## Calculated distance to the site's neighbours, density of states near the Fermi level and change in volume per atom for iron-doped crystals

This memo covers 9 iron-doped crystals. For each, distance to the site's neighbours, density of states near the Fermi level and change in volume per atom were calculated with r2SCAN+rVV10, using the unnamed plane-wave code.

\begin{tabular}{lrrrrr}
\hline
crystal & crystal structure & defect & mean distance to neighbours (Å) & DOS within 0.4 eV of the Fermi level (states/eV per atom) & change in volume (\%) \\
\hline
Ru2B3 & P6\_3/mmc & Fe-doped, cell of 40 atoms & 2.114 & 0.21 & -0.98 \\
MnNi & CsCl type & Fe-doped, cell of 32 atoms & 2.480 & 0.58 & -0.36 \\
BaRuO3 & P6\_3/mmc & Fe-doped, cell of 30 atoms & 2.020 & 0.31 & 0.72 \\
ZrNi2Si2 & I4/mmm & Fe-doped, cell of 25 atoms & 2.244 & 0.56 & -0.13 \\
PtTe2 & CdI2 type & Fe-doped, cell of 27 atoms & 2.562 & 0.33 & -1.77 \\
Sb & R-3m & Fe-doped, cell of 32 atoms & 2.688 & 0.31 & -3.41 \\
MnAl12 & Im-3 & Fe-doped, cell of 52 atoms & 2.642 & 0.27 & -0.14 \\
VO2 & Pnma & Fe-doped, cell of 24 atoms & 1.979 & 0.45 & 1.28 \\
Al3Ni2 & P-3m1 & Fe-doped, cell of 45 atoms & 2.506 & 0.32 & 0.07 \\
\hline
\end{tabular}

The trend is negative. Crystals whose change in volume per atom is larger usually show a smaller distance to the site's neighbours. Fe-doped Al3Ni2 and Fe-doped Ru2B3 do not fit. With 0.07 % against -0.98 %, Fe-doped Al3Ni2 has the larger change in volume per atom. Its distance to the site's neighbours, 2.506 Å, is nonetheless larger than that of Fe-doped Ru2B3, 2.114 Å. Fe-doped VO2 has the largest change in volume per atom in the table, at 1.28 %. Fe-doped Sb has the smallest, at -3.41 %.